# Tabulated defect formation energy and density of states near the Fermi level of point defects in crystals that contain indium

Calculations with LDA, carried out in VASP, provide the defect formation energy and density of states near the Fermi level of the 18 point defects in crystals that contain indium listed below.

<table>
<tr><th>crystal</th><th>crystal structure</th><th>defect</th><th>defect formation energy (eV)</th><th>DOS within 0.4 eV of the Fermi level (states/eV per atom)</th></tr>
<tr><td>YIn3N4</td><td>Pm-3m</td><td>N vacancy (next to 4 In and 2 Y), cell of 31 atoms</td><td>1.683</td><td>0.10</td></tr>
<tr><td>AlInSbP</td><td>R3m</td><td>In-on-Al antisite, cell of 28 atoms</td><td>0.182</td><td>0.10</td></tr>
<tr><td>InBP2</td><td>R3m</td><td>P interstitial, cell of 29 atoms</td><td>-0.408</td><td>0.13</td></tr>
<tr><td>GaInSbAs</td><td>R3m</td><td>Sb interstitial, cell of 53 atoms</td><td>2.232</td><td>0.16</td></tr>
<tr><td>LiInO</td><td>Cmmm</td><td>Li vacancy, −0.8% biaxial strain in the (110) plane, cell of 23 atoms</td><td>3.144</td><td>0.19</td></tr>
<tr><td>Al3InC3</td><td>P-6m2</td><td>Al vacancy (4-fold site), cell of 27 atoms</td><td>2.395</td><td>0.23</td></tr>
<tr><td>AlInSbN</td><td>R3m</td><td>F interstitial, cell of 29 atoms</td><td>-3.658</td><td>0.24</td></tr>
<tr><td>InAgAu3</td><td>P3m1</td><td>Au vacancy (next to 3 Ag, 6 Au and 2 In), cell of 29 atoms</td><td>0.306</td><td>0.29</td></tr>
<tr><td>In2SiS</td><td>R3m</td><td>S vacancy, cell of 27 atoms</td><td>2.191</td><td>0.30</td></tr>
<tr><td>In2Pt10AsP</td><td>Pmmm</td><td>P-on-In antisite, cell of 28 atoms</td><td>2.087</td><td>0.32</td></tr>
<tr><td>AlIn2AsP2</td><td>P-3m1</td><td>P-on-As antisite, cell of 24 atoms</td><td>0.062</td><td>0.41</td></tr>
<tr><td>Ti2InN</td><td>P6_3/mmc</td><td>Ti vacancy, cell of 31 atoms</td><td>3.233</td><td>0.45</td></tr>
<tr><td>InFeO3</td><td>P6_3/mmc</td><td>Fe vacancy, cell of 29 atoms</td><td>2.468</td><td>0.46</td></tr>
<tr><td>In3Sb</td><td>Cu3Au type</td><td>Sb-on-In antisite, cell of 32 atoms</td><td>0.261</td><td>0.48</td></tr>
<tr><td>In2Bi</td><td>P6_3/mmc</td><td>Bi vacancy, cell of 35 atoms</td><td>0.859</td><td>0.48</td></tr>
<tr><td>In2SbAs3</td><td>P-6m2</td><td>Sb vacancy, cell of 23 atoms</td><td>1.330</td><td>0.48</td></tr>
<tr><td>Ti4AlInC2</td><td>P-6m2</td><td>In vacancy, cell of 31 atoms</td><td>2.513</td><td>0.49</td></tr>
<tr><td>Ti2InAg</td><td>P4mm</td><td>Ag vacancy, cell of 31 atoms</td><td>1.112</td><td>0.99</td></tr>
</table>

Comparing defect formation energy with density of states near the Fermi level across the table does not reveal a consistent trend. A mean defect formation energy of 0.069 eV is obtained for the 5 crystals that contain antimony, against 1.665 eV for all others. The defects are neutral, and their energies refer to atoms exchanged with the pure elements.